**Calculated formation energies of crystals of space group C2/m**

The table below lists the formation energies of 13 crystals of space group C2/m, calculated with PBE+D3(BJ) in VASP. Unlike the other columns, the mean atomic mass is not obtained from the calculations but from the composition.

| crystal | formation energy (eV/atom) | mean atomic mass (u) |
|---|---|---|
| PtSn2Se2S4 | -0.48 | 79.85 |
| In2Te3 | -0.20 | 122.49 |
| CaMg2I6 | -1.55 | 94.45 |
| GeSeS | -0.24 | 61.22 |
| ZrHfPt2Se8 | -0.76 | 107.64 |
| Sb2Te2S | -0.18 | 106.16 |
| Bi4Te4SeS | -0.31 | 145.74 |
| Li2As3 | -0.24 | 47.73 |
| Li2C3 | 0.23 | 9.98 |
| MgHgSe10 | -0.03 | 84.55 |
| MgHgTe10 | -0.02 | 125.07 |
| NbTe2 | -0.47 | 116.04 |
| Zr2HfSnSe8 | -1.07 | 92.62 |

Comparing the mean atomic mass with the formation energy across the table reveals no clear pattern. The formation energy ranges from -1.55 eV/atom for CaMg2I6 to 0.23 eV/atom for Li2C3.